# Results for crystals that contain selenium: band gap and mean nearest-neighbour distance

The 12 crystals that contain selenium in the following table were each treated with r2SCAN+rVV10 in the unnamed code, and the table shows the calculated band gap and mean nearest-neighbour distance.

| crystal | band gap (eV) | mean nearest-neighbour distance (Å) |
|---|---|---|
| SnSeS (P2/m) | 1.1 | 2.62 |
| Sb4Te2Se3S (Pm) | 0.5 | 2.75 |
| Ga3Tl3TeSe5 (Cm) | 0.5 | 2.51 |
| Ti2MoSe2S4 (P3m1) | 0.0 | 2.44 |
| PbSe (I4/mmm) | 0.6 | 3.07 |
| Ga2GeSb2Se7 (P3m1) | 0.2 | 2.68 |
| TaWSe2S2 (P3m1) | 0.0 | 2.48 |
| TiWSe4 (P-6m2) | 0.0 | 2.54 |
| NiWSe4 (P2/c) | 0.0 | 2.41 |
| VCrP2Se8 (C2) | 0.2 | 2.26 |
| Bi2SeO5 (Aem2) | 3.3 | 1.93 |
| Ga2SeS (P-6m2) | 1.6 | 2.39 |

The band gap and the mean nearest-neighbour distance do not appear to be related in any clear way for these crystals. The mean nearest-neighbour distance ranges from 1.93 Å for Bi2SeO5 to 3.07 Å for PbSe.